The table below lists the elastic constant C13, transverse speed of sound and volume per atom of 13 crystals of space group P3m1 that contain selenium, calculated with PET-OMat-S+D3(BJ) in UPET.

| crystal | C13 (GPa) | transverse speed of sound (km/s) | volume per atom (Å³) |
|---|---|---|---|
| MgZnSe2 | 36.7 | 2.13 | 24.29 |
| BeCd2Te2Se | 33.3 | 1.67 | 28.08 |
| Mg3TeSeS | 35.1 | 1.99 | 26.74 |
| Cd2SeS | 39.1 | 1.68 | 26.91 |
| Mg4Te3Se | 28.7 | 1.70 | 31.11 |
| Mg6Te2Se3S | 33.1 | 1.89 | 27.41 |
| Cd3Te2Se | 29.2 | 1.49 | 32.63 |
| Zn2CdTeSe2 | 34.4 | 1.83 | 26.51 |
| Zn3Te2Se | 30.1 | 2.01 | 26.34 |
| MgCd2Te2Se | 29.3 | 1.57 | 31.93 |
| Zn6Te2Se3S | 32.5 | 2.13 | 23.94 |
| Hg4Te3Se | 27.5 | 1.24 | 33.78 |
| Hg3Te2Se | 28.1 | 1.26 | 33.29 |

The highest elastic constant C13 in the table belongs to Cd2SeS (39.1 GPa), the lowest to Hg4Te3Se (27.5 GPa). In most cases a crystal with a higher elastic constant C13 than another has a smaller volume per atom. Zn6Te2Se3S and Cd2SeS break the rule: Cd2SeS has a higher elastic constant C13 (39.1 GPa against 32.5 GPa) and still a larger volume per atom (26.91 Å³ against 23.94 Å³). Take the 4 crystals that contain sulfur. Their mean elastic constant C13 is 35.0 GPa, against 30.8 GPa for the others. A series in which one element moves down its group shows the elastic constant C13 decreasing at every step: Zn3Te2Se 30.1 GPa, Cd3Te2Se 29.2 GPa, Hg3Te2Se 28.1 GPa. Calculations like these do not tell us whether all of these crystals can be made. Some of them exist only on paper.